### Progress table: band gaps of crystals that contain hafnium

In this round I calculated band gaps for 6 crystals that contain hafnium using GPAW with LDA+SOC, and I list the values here. For the structures I used geometries previously relaxed with r2SCAN+D3(BJ). I list the mean atomic mass for reference. It comes from the chemical formula, not from the calculations.

```
crystal    structure  band gap (eV)  mean atomic mass (u)
ZrHfS4          P3m1          0.832                 66.33
HfTiS4          P3m1          0.265                 59.10
HfPtSe2S2         Pm          0.396                 99.27
HfSnS4          P3m1          0.941                 70.91
HfS2       CdI2 type          0.847                 80.87
HfPtS4          P3m1          0.570                 83.64
```

Among these results, HfTiS4 has the smallest band gap (0.265 eV) and HfSnS4 the largest band gap (0.941 eV). As far as these results go, there is no clear link between band gap and mean atomic mass.